Computed surface energy, electron affinity, minimum direct gap and ionisation energy for films with (100) faces that contain sulfur

The following table contains the surface energy, electron affinity, minimum direct gap and ionisation energy of 10 films with (100) faces that contain sulfur. These values were obtained by calculation with PBEsol, run in GPAW 26.7.0.

\begin{tabular}{lrrrrrr}
\hline
crystal & crystal structure & film & surface energy (J/m²) & electron affinity (eV) & minimum direct gap (eV) & ionisation energy (eV) \\
\hline
BaZnSO(100) & Cmcm & 7.8 Å & 0.77 & 2.57 & 1.98 & 4.552 \\
Zn2SeS(100) & Pmn2\_1 & 3.9 Å & 0.36 & 3.20 & 2.95 & 6.151 \\
GePbSeS(100) & Pmn2\_1 & 4.1 Å & 0.25 & 3.66 & 1.36 & 4.762 \\
CdHgS2(100) & Pmn2\_1 & 4.2 Å & 0.27 & 4.02 & 1.88 & 5.901 \\
Sn2SeS(100) & Pmn2\_1 & 4.1 Å & 0.30 & 4.06 & 0.99 & 4.860 \\
Ag2GeS3(100) & Cmc2\_1 & 5.8 Å & 0.21 & 4.21 & 1.52 & 5.689 \\
Zn2HgSeS2(100) & Imm2 & 7.9 Å & 0.35 & 4.21 & 1.54 & 5.754 \\
In2CuAgS4(100) & I-4 & 14.0 Å & 0.81 & 4.29 & 1.00 & 5.121 \\
AgAuS(100) & Cmcm & 8.9 Å & 0.13 & 4.40 & 1.07 & 5.450 \\
GaInSeS(100) & Pmn2\_1 & 5.8 Å & 0.62 & 4.81 & 0.62 & 5.417 \\
\hline
\end{tabular}

The surface energy ranged from 0.13 J/m² for AgAuS(100) to 0.81 J/m² for In2CuAgS4(100). The surface energy and the ionisation energy did not appear to be related in any clear way for these crystals.